The surface energy and mean nearest-neighbour distance of films that contain zinc

Below, the surface energy and mean nearest-neighbour distance of 14 films that contain zinc are shown. These values were obtained from MACE-MPA-0+D3(BJ) calculations in MACE 0.3.16.

```
crystal	crystal structure	film	surface energy (J/m²)	mean nearest-neighbour distance (Å)
MgZn3O4(010)	Cm	8.1 Å	1.4	1.943
Zn4CdTeSe4(100)	Imm2	8.2 Å	0.5	2.465
MgZn4O5(110)	I4/mmm	8.5 Å	1.1	2.132
MgZnCdO3(11-20)	P3m1	10.1 Å	1.1	1.983
Mg3ZnO4(010)	C2/m	6.0 Å	2.3	2.014
MgZnO2(11-20)	P3m1	8.2 Å	1.5	1.940
MgZnSe2(11-20)	P3m1	6.1 Å	0.6	2.445
Mg2ZnCd2S5(100)	Imm2	8.0 Å	0.6	2.400
Mg2Zn3O5(100)	C2/m	13.6 Å	1.4	2.076
ZnCdO2(010)	Cm	8.6 Å	1.0	2.004
Mg5ZnO6(010)	Cmmm	6.3 Å	1.2	2.107
ZnS(110)	zinc blende	9.6 Å	0.7	2.298
ZnHgSeS(11-20)	P3m1	6.2 Å	0.4	2.392
ZnO(110)	rock salt	10.7 Å	1.8	2.102
```

Of all entries, the surface energy of Mg3ZnO4(010) is highest (2.3 J/m²). That of ZnHgSeS(11-20) is lowest (0.4 J/m²). Crystals with a higher surface energy mostly have a smaller mean nearest-neighbour distance. This is a tendency, not a strict rule. One exception is ZnO(110) compared with MgZnCdO3(11-20): ZnO(110) has the higher surface energy of the two (1.8 J/m² against 1.1 J/m²), yet its mean nearest-neighbour distance is larger (2.102 Å against 1.983 Å). Mg3ZnO4(010) and MgZn3O4(010) form a further exception. Surface energy: 2.3 J/m² for Mg3ZnO4(010), 1.4 J/m² for MgZn3O4(010). So the higher surface energy belongs to Mg3ZnO4(010). Mean nearest-neighbour distance: 2.014 Å for Mg3ZnO4(010), 1.943 Å for MgZn3O4(010). Against the tendency, the mean nearest-neighbour distance of Mg3ZnO4(010) is larger. Averaged over the 9 crystals that contain oxygen, the surface energy is 1.4 J/m². Averaged over the others, it is 0.6 J/m².